## Formation energy and volume per atom of crystals that contain gold

The table holds 12 crystals that contain gold. It lists their formation energy and volume per atom. VASP was used to compute these with PBEsol. Unlike the other values, the mean atomic mass is not computed. It comes from the formula alone.

| crystal | mean atomic mass (u) | formation energy (eV/atom) | volume per atom (Å³) |
|---|---|---|---|
| Au4BrCl3 (P4/mmm) | 122 | 0.3404 | 19.1 |
| CuAuHg2Si2 (F222) | 120 | 0.2280 | 17.6 |
| In2AuSb3 (Imm2) | 132 | 0.0468 | 32.5 |
| In3CuAu2 (P3m1) | 134 | 0.0302 | 20.4 |
| AgAu2Pt (P2/m) | 174 | -0.0014 | 16.3 |
| In2Ag3Au3 (Pmm2) | 143 | -0.0217 | 18.2 |
| InAuSn2 (P4mm) | 137 | -0.0671 | 23.3 |
| InAu4Bi (R3) | 185 | -0.0754 | 20.1 |
| AgAuCl2 (R-3m) | 94 | -0.0865 | 20.1 |
| TlAuO (Cmme) | 139 | -0.2378 | 22.2 |
| RbKAu2O4 (Amm2) | 73 | -0.8642 | 20.5 |
| K3AuH4O4 (Imm2) | 32 | -1.0622 | 13.0 |

The largest volume per atom belongs to In2AuSb3, with 32.5 Å³. The smallest belongs to K3AuH4O4, with 13.0 Å³. Knowing the volume per atom does not help to predict the mean atomic mass for these crystals. The 5 crystals that contain indium have a mean volume per atom of 22.9 Å³. The remaining crystals average 18.4 Å³. The volume per atom hardly differs between InAu4Bi and RbKAu2O4. It is 20.1 Å³ and 20.5 Å³. The mean atomic mass is clearly different, at 185 u and 73 u.